**Results for point defects in crystals that contain silicon: change in volume per atom and distance to the site's neighbours**

Using PET-OMAD-S in UPET 0.3.1, we calculate the change in volume per atom and distance to the site's neighbours for each of 11 point defects in crystals that contain silicon. The table shows the values.

| crystal | crystal structure | defect | change in volume (%) | mean distance to neighbours (Å) |
|---|---|---|---|---|
| Si15Ge | Amm2 | B-doped, cell of 32 atoms | -2.9 | 2.07 |
| Ni2RuSi6 | P-3m1 | 12.5% Fe | -0.7 | 2.29 |
| Si4Ge3Sn4C5 | Pm | 10% P | 3.7 | 2.33 |
| Si3Ge5Sn2 | Imm2 | 10% P | -1.2 | 2.36 |
| Si4C | I-4m2 | 6.25% Sb | 3.2 | 2.48 |
| SiSn | I-4m2 | 16.7% Ga | -3.9 | 2.52 |
| TiSi | Pnma | 25% Ge | 1.8 | 2.59 |
| Si3Ge | R3 | Bi-doped, cell of 24 atoms | 2.8 | 2.67 |
| Cr3Si | Pm-3n | 16.7% Nb | 8.2 | 2.68 |
| Si4Sn | C2/m | 16.7% Bi | 0.8 | 2.69 |
| Hf3Co2Si3 | Cmcm | 8.33% Ti | -0.8 | 3.00 |

We find no clear link between distance to the site's neighbours and change in volume per atom here. The distance to the site's neighbours is largest for Hf3Co2Si3 with 8.33% Ti, at 3.00 Å, and smallest for B-doped Si15Ge, at 2.07 Å.